Calculated values: maximum zone-centre phonon frequency without LO shift and c-axis Drude plasma energy of crystals of space group P-3m1

We calculated the maximum zone-centre phonon frequency without LO shift and c-axis Drude plasma energy of 15 crystals of space group P-3m1 with PBEsol in VASP 6.6.1. The table collects the results.

| crystal | max. phonon at Γ, no LO shift (cm⁻¹) | c-axis Drude plasma energy (eV) |
|---|---|---|
| Ta2NbC3 | 668.7 | 7.47 |
| ZrHf2C3 | 665.7 | 3.42 |
| TaNb2C3 | 664.6 | 7.15 |
| TiNbC2 | 660.1 | 4.08 |
| Zr3C2N | 627.1 | 4.26 |
| TaNbC2 | 621.9 | 5.44 |
| Zr2HfN3 | 530.3 | 8.02 |
| YAl2Si2 | 381.8 | 1.72 |
| SrMg2Si2 | 283.6 | 3.90 |
| IrRu | 269.3 | 7.02 |
| InAuPd2 | 219.0 | 5.79 |
| CuAgGe2 | 218.9 | 6.20 |
| AuRhSn2 | 210.8 | 5.03 |
| In3Ir2 | 199.8 | 4.21 |
| Pd2Pb3 | 120.6 | 6.19 |

The maximum zone-centre phonon frequency without LO shift and the c-axis Drude plasma energy show no clear relation in this table. Of all entries, Ta2NbC3 has the highest maximum zone-centre phonon frequency without LO shift and Pd2Pb3 the lowest maximum zone-centre phonon frequency without LO shift, with 668.7 cm⁻¹ and 120.6 cm⁻¹.